# Crystals of four elements: shear modulus and mean nearest-neighbour distance

We calculated the shear modulus and mean nearest-neighbour distance of 9 crystals of four elements. The method was PET-OMat-S+D3(BJ), and the program was UPET 0.3.1.

| crystal | structure | shear modulus (GPa) | mean nearest-neighbour distance (Å) |
|---|---|---|---|
| B4Sb2AsP | I-42m | 99.53 | 2.06 |
| Zn2GeSnN4 | Pc | 79.59 | 1.94 |
| Si3Ge2SnN8 | Pm | 77.63 | 1.78 |
| Al5Ga3Sb2As6 | Cm | 36.69 | 2.48 |
| Al3GaIn2Sb6 | C2 | 24.10 | 2.69 |
| Sb3AsTe4Se2 | R3m | 17.96 | 2.91 |
| In3Sb3Te5Se4 | Cm | 16.07 | 2.85 |
| Cd6TeSe2S3 | P31m | 13.67 | 2.58 |
| CsRbSn2I6 | P4/mmm | 7.63 | 3.34 |

The shear modulus generally decreases with increasing mean nearest-neighbour distance. This holds for most, though not necessarily all, of the crystals. The trend does not hold for B4Sb2AsP and Si3Ge2SnN8. B4Sb2AsP has a larger mean nearest-neighbour distance than Si3Ge2SnN8 (2.06 Å and 1.78 Å). Its shear modulus of 99.53 GPa is still higher than the 77.63 GPa of Si3Ge2SnN8. The 3 crystals that contain selenium have a mean shear modulus of 15.90 GPa. For the others, the mean is 54.20 GPa.